# Computed effective electron masses of crystals that contain selenium

The table lists effective electron masses for 20 crystals that contain selenium, calculated at the GLLB-SC level with GPAW 26.7.0. All crystal structures are those relaxed with PBE before the present runs. The mean atomic mass is not a calculated result but follows from the formula.

```
crystal               mean atomic mass (u)  electron mass (mₑ)
Zn5PbSe6 (P3m1)                      83.99                0.86
GaSbSe3 (Cc)                         85.68                0.59
Si2Se3S (C2)                         54.19                0.58
Ca3Se2S (P3m1)                       51.71                0.58
Cs2TeSe2 (Cmc2_1)                   110.27                0.51
GeSeS (Cc)                           61.22                0.43
AlCo4CuSe8 (F-43m)                   68.43                0.41
Ge2SnTeSe2 (P3m1)                    91.59                0.29
MgBeSe2 (P6_3mc)                     47.81                0.24
Ge2Sb2Te3Se2 (Cm)                   103.28                0.23
Ga4Se3S3 (P1)                        61.20                0.22
Ge3TeSeS (Cm)                        76.09                0.21
Pb2SeS (Imma)                       131.36                0.21
Mg3Cd3Te2SeS3 (P31m)                 70.04                0.20
Be2Cd2TeSe3 (Pmm2)                   75.92                0.16
Zn4TeSeS2 (P-4m2)                    66.53                0.15
Cd4SeS3 (P-43m)                      78.10                0.14
Mg2Hg2TeSe3 (Cm)                    101.79                0.13
Zn5Te2Se2S (Cm)                      77.21                0.11
Cd2HgSeS2 (P3m1)                     94.75                0.09
```

Zn5PbSe6 has the largest effective electron mass in the table (0.86 mₑ), and Cd2HgSeS2 has the smallest effective electron mass (0.09 mₑ). The effective electron mass and the mean atomic mass show no clear relation in this table. Averaged over the 4 crystals that contain cadmium, the effective electron mass is 0.15 mₑ, compared with 0.36 mₑ for the rest.